For 19 crystals of four elements, the elastic constant C44, maximum zone-centre phonon frequency without LO shift and Young's modulus were computed at the PET-MAD-S 1.6 level with UPET. The results are collected in the table.

```
crystal      structure  C44 (GPa)  max. phonon at Γ, no LO shift (cm⁻¹)  Young's modulus (GPa)
Cu2AuAsSe4       P-42m         17                                207.04                   42.0
Rb4TaGaF12       P-3m1         11                                676.07                   31.2
Ca3Hf3Si2C2      P-4m2         54                                680.11                  166.1
Zr10AlGaPb6      P-31m         54                                327.71                  145.2
BaPd2GeP          P4mm         50                                228.85                  100.8
AlGaCuSe4          I-4         26                                345.25                   49.0
CdMoSiO6          P312         37                                798.75                  148.6
Cu2WSnO6           R-3         95                                771.56                  215.4
NaAgIBr            R3m         10                                152.38                   25.2
InAuPtSn          P3m1         34                                168.18                   74.1
In2BAs2N          P3m1         24                                953.44                   84.3
LiCuBrCl          P3m1          8                                370.56                   27.1
Cs2AuSbI6       P4/mmm          7                                122.24                   25.0
YZnAgP2           P3m1          5                                306.17                   48.8
Ba2CdSe2F2       P-4m2         31                                284.77                   63.6
Rb2CuBiCl6      P4/mmm         10                                236.96                   31.4
Sr2InCdHg4        R-3m          8                                125.07                   22.5
MgZnHgTe3         P3m1         14                                273.06                   41.7
AlGa2AsN2         P3m1         57                                693.02                  148.3
```

- Of all entries, the maximum zone-centre phonon frequency without LO shift is highest for In2BAs2N (953.44 cm⁻¹) and lowest for Cs2AuSbI6 (122.24 cm⁻¹).
- The maximum zone-centre phonon frequency without LO shift is mostly higher where the Young's modulus is higher.
- An exception is formed by BaPd2GeP and Rb4TaGaF12: the Young's modulus of BaPd2GeP (100.8 GPa) is higher than that of Rb4TaGaF12 (31.2 GPa), yet its maximum zone-centre phonon frequency without LO shift (228.85 cm⁻¹) is lower than that of Rb4TaGaF12 (676.07 cm⁻¹).
- The tendency is likewise not followed by InAuPtSn and LiCuBrCl. The higher Young's modulus is found for InAuPtSn (74.1 GPa, compared with 27.1 GPa for LiCuBrCl), while the maximum zone-centre phonon frequency without LO shift of InAuPtSn, 168.18 cm⁻¹, is lower than that of LiCuBrCl, 370.56 cm⁻¹.
- A mean maximum zone-centre phonon frequency without LO shift of 165.82 cm⁻¹ is found for the 3 crystals that contain gold, compared with 451.48 cm⁻¹ for the remainder.